Using GPAW 26.7.0 with PBE, we computed the formation energy and minimum direct gap of 10 crystals that contain tellurium. The table gives the values. We did not compute the mean atomic mass. It was obtained from the chemical formula.

| crystal | structure | formation energy (eV/atom) | minimum direct gap (eV) | mean atomic mass (u) |
|---|---|---|---|---|
| Ag2P2Te3S3 | Cm | -0.01 | 0.77 | 76 |
| SbAs3Te5Se | Cm | -0.04 | 0.28 | 106 |
| BiSbTe3 | Cc | -0.07 | 0.50 | 143 |
| InSbTeS2 | Imm2 | -0.16 | 0.27 | 86 |
| ZnTe | P6_422 | -0.31 | 0.31 | 96 |
| Zn3BeTe4 | Cm | -0.43 | 1.59 | 89 |
| Al7Te10 | R32 | -0.44 | 1.42 | 86 |
| TeO2 | P2_12_12_1 | -1.03 | 3.12 | 53 |
| KLaTe2 | R-3m | -1.49 | 2.18 | 108 |
| Ca2HfTeO6 | C2/m | -2.50 | 2.33 | 48 |

Crystals with a higher formation energy mostly had a smaller minimum direct gap, though not in every case. Comparing Ag2P2Te3S3 with InSbTeS2 gave an exception. Ag2P2Te3S3 had a higher formation energy, -0.01 eV/atom against -0.16 eV/atom, and still a minimum direct gap that was larger, 0.77 eV against 0.27 eV. We split the table into the 3 crystals that contain antimony and the rest. Their mean minimum direct gaps were 0.35 eV and 1.67 eV. TeO2 came out with the largest minimum direct gap, 3.12 eV, while InSbTeS2 had the smallest minimum direct gap, 0.27 eV.

Some of these crystals exist only on paper, and calculations of this kind do not tell whether they can be made.